A table of Young's modulus and elastic constant C33 for crystals of space group R3m that contain arsenic

We calculated the Young's modulus and elastic constant C33 for 11 crystals of space group R3m that contain arsenic and collected the results in the table below. The method was PET-MAD-S 1.6, and the program was UPET 0.3.1.

```
crystal	Young's modulus (GPa)	C33 (GPa)
AlB4As5	207.71	282.9
AlInB2As4	117.66	208.4
In5AsN4	103.24	207.8
Al3Ga2As5	99.90	136.9
In5As2P2N	76.48	136.7
ZnAlAsS	95.11	136.6
Al8Sb3AsP4	90.06	132.4
AlGa4Sb3As2	81.89	114.9
Al4Ga4Sb7As	72.72	102.5
AlIn3Sb3As	57.75	87.1
K3Li3AsP	16.57	37.8
```

The Young's modulus was highest for AlB4As5 at 207.71 GPa and lowest for K3Li3AsP at 16.57 GPa. Next we compared the Young's modulus with the elastic constant C33. Crystals with a higher Young's modulus mostly had a higher elastic constant C33 as well, though not in every case.

The trend did not hold for every pair. Al8Sb3AsP4 had the higher Young's modulus (90.06 GPa against 76.48 GPa), yet its elastic constant C33 (132.4 GPa) was lower than that of In5As2P2N (136.7 GPa). We split the table into two groups. The 3 crystals that contain phosphorus had a mean Young's modulus of 61.04 GPa, and the rest had a mean of 104.50 GPa.